# Effective electron mass and band gap of crystals that contain hafnium

Using VASP 6.6.1 and MS2, the effective electron mass and band gap were calculated for 17 crystals that contain hafnium, as listed in the table below. The column for the mean atomic mass is taken from the formula rather than from the calculations.

```
crystal	electron mass (mₑ)	mean atomic mass (u)	band gap (eV)
Zr2HfSiO8 (C2/m)	0.72	43.08	2.786
Sr2HfTiO6 (C2/m)	0.74	49.76	2.999
MgHfO3 (P4mm)	0.40	50.16	2.294
Hf3Si3N8 (R3)	0.97	52.27	2.983
HfGeO4 (I4_1/amd)	0.44	52.52	4.737
HfGeO4 (Cmmm)	0.33	52.52	1.893
HfGeO4 (I-4m2)	0.49	52.52	3.249
Sr2ZrHfO6 (C2/m)	0.60	54.09	4.038
SrCaHf2O6 (P4/mmm)	0.48	58.07	3.987
Hf2SiPbO8 (P2)	0.67	60.02	2.390
HfSnO4 (I4_1/a)	0.37	60.20	3.457
Ba2ZrHfO6 (Fm-3m)	0.49	64.04	3.630
Sr2HfPbO6 (C2/m)	0.39	65.69	2.484
BaSrHf2O6 (P4/mmm)	0.47	67.79	3.897
Mg4HfTiSe8 (P222_1)	1.05	68.24	0.974
HfO2 (fluorite)	0.82	70.16	3.999
SrHf2PbO6 (P4/mmm)	0.79	74.78	3.391
```

Sorting the crystals by effective electron mass does not bring any clear order into the mean atomic mass. Averaged over the 3 crystals that contain silicon, the effective electron mass is 0.79 mₑ. For the rest it is 0.56 mₑ. Looking at the effective electron mass, HfGeO4 (Cmmm) is at the low end of the table with 0.33 mₑ and Mg4HfTiSe8 at the high end with 1.05 mₑ.